The table lists 12 crystals of space group Cm together with their estimated Vickers hardness, bulk modulus, longitudinal speed of sound and Debye temperature. All values were calculated with MACE-MPA-0 in MACE.

```
crystal       estimated Vickers hardness (GPa)  bulk modulus (GPa)  longitudinal speed of sound (km/s)  elastic Debye temperature (K)
GaIn2As3                                  3.72                  54                                4.07                            238
AlGa3InSbAs4                              4.05                  56                                4.31                            262
Al3In2SbAs4                               3.79                  59                                4.50                            262
Si3Ge3SnC                                 3.70                  62                                4.56                            286
Si3Ge3Sn2                                 4.43                  65                                4.79                            291
Al2Ga6As7P                                5.38                  72                                5.09                            324
SiGe4Sn3C2                                4.30                  72                                4.45                            274
Al4SbAsP2                                 5.14                  80                                6.18                            376
GaB5Sb2As4                                7.03                 109                                5.58                            379
B4SbAsP2                                 10.23                 152                                7.31                            536
AlGa4InN6                                14.15                 155                                6.98                            580
B6PN5                                    27.97                 297                               12.82                           1296
```

For B6PN5 the Debye temperature is 1296 K, the highest value in the table. For GaIn2As3 it is 238 K, the lowest value. There is a general trend between the Debye temperature and the longitudinal speed of sound. It is not strict, but a higher Debye temperature mostly means a higher longitudinal speed of sound.

An exception to the trend: SiGe4Sn3C2 has a higher Debye temperature than Al3In2SbAs4 (274 K against 262 K), but a lower longitudinal speed of sound (4.45 km/s against 4.50 km/s). Split the table into two groups. The 3 crystals that contain boron have a mean Debye temperature of 737 K. The others have a mean of 321 K.